Calculated surface energy and work function for films with (110) faces that contain silicon

The table below lists the surface energy and work function of 10 films with (110) faces that contain silicon, calculated with r2SCAN in VASP 6.6.1.

```
crystal        crystal structure    film  surface energy (J/m²)  work function (eV)
IrRuSi2(110)              P4/mmm  19.0 Å                   0.54               4.839
VCoSi(110)          half-Heusler   7.6 Å                   2.95               4.444
TiSi(110)                   Pnma   7.9 Å                   1.90               4.037
TiRu2Si(110)             Heusler  18.9 Å                   2.69               4.331
NiIrSiGe(110)               Pmm2   9.1 Å                   1.01               4.861
WSi2(110)                 I4/mmm   9.1 Å                   2.40               4.320
Si3C(110)                   Imm2  16.1 Å                   1.55               4.623
BSi2As(110)                I-42d   7.2 Å                   1.68               4.684
NiSi(110)                 P4/mmm   9.2 Å                   1.08               4.817
PtSi(110)                   Pnma   9.1 Å                   1.53               4.870
```

The work function and the surface energy tend to run in opposite directions: where the work function is larger, the surface energy is usually lower. The trend does not hold for every pair. VCoSi(110) has the larger work function (4.444 eV against 4.037 eV), yet its surface energy is higher than that of TiSi(110) (2.95 J/m² against 1.90 J/m²).